**Crystals of space group P4mm that contain selenium: volumes per atom**

Listed are 8 crystals of space group P4mm that contain selenium together with their volumes per atom. The numbers come from calculations with r2SCAN+rVV10, run in the unnamed plane-wave code. Keep in mind that the mean atomic mass is simply worked out from the formula and is not an output of the calculations.

\begin{tabular}{lrr}
\hline
crystal & mean atomic mass (u) & volume per atom (Å³) \\
\hline
ZnGeSe2 & 74 & 23.662 \\
CdGeSe2 & 86 & 23.884 \\
GeSnSe2 & 87 & 26.006 \\
ZrHfSi2SeS & 73 & 17.638 \\
Cu2Bi2SeSO2 & 86 & 16.445 \\
ZrHfSi2Se2 & 81 & 18.514 \\
CdPbSe2 & 119 & 27.653 \\
CdSnSe2 & 97 & 27.213 \\
\hline
\end{tabular}

Crystals with a larger volume per atom tend to have a higher mean atomic mass as well, though the trend has exceptions. The trend does not hold for ZnGeSe2 compared with Cu2Bi2SeSO2. Although ZnGeSe2 has the larger volume per atom, 23.662 Å³ against 16.445 Å³, its mean atomic mass of 74 u is lower than the 86 u of Cu2Bi2SeSO2. The largest volume per atom in the table belongs to CdPbSe2, at 27.653 Å³. At the other end, Cu2Bi2SeSO2 has the smallest volume per atom, at 16.445 Å³. In CdGeSe2 23.884 Å³, CdSnSe2 27.213 Å³, CdPbSe2 27.653 Å³, a single element moves down its group from one entry to the next, and each step brings a rise in the volume per atom. The 3 crystals that contain cadmium have a mean volume per atom of 26.250 Å³. The others average 20.453 Å³.